Calculated band gap, mean nearest-neighbour distance and electron affinity of films with (11-20) faces

For 7 films with (11-20) faces, the band gap, mean nearest-neighbour distance and electron affinity were computed with PBEsol using VASP, and the results are collected in the following table.

| crystal | crystal structure | film | band gap (eV) | mean nearest-neighbour distance (Å) | electron affinity (eV) |
|---|---|---|---|---|---|
| LiAgF2(11-20) | P6_3/mmc | 4.4 Å | 1.94 | 1.979 | 4.2 |
| Zn2Cd2TeS3(11-20) | – | 8 Å, Te at the surface | 2.16 | 2.372 | 3.7 |
| GeS(11-20) | R3m | 3.8 Å | 1.01 | 2.441 | 3.9 |
| ZnCdSe2(11-20) | R3m | 6.2 Å | 1.66 | 2.453 | 4.0 |
| Cd5Te4Se(11-20) | R3m | 6.8 Å | 1.46 | 2.719 | 3.9 |
| SrZn2Sb2(11-20) | P-3m1 | 6.7 Å | 0.43 | 2.769 | 3.3 |
| RbGdSe2(11-20) | R-3m | 6.3 Å | 0.85 | 2.928 | 3.2 |

An inverse relation between mean nearest-neighbour distance and electron affinity is observed: a larger mean nearest-neighbour distance mostly goes with a smaller electron affinity. This does not hold for ZnCdSe2(11-20) compared with Zn2Cd2TeS3(11-20). With a larger mean nearest-neighbour distance, 2.453 Å versus 2.372 Å, ZnCdSe2(11-20) nonetheless has a larger electron affinity, 4.0 eV versus 3.7 eV. The smallest electron affinity was calculated for RbGdSe2(11-20), 3.2 eV, whereas LiAgF2(11-20) reaches the largest electron affinity in the set, 4.2 eV.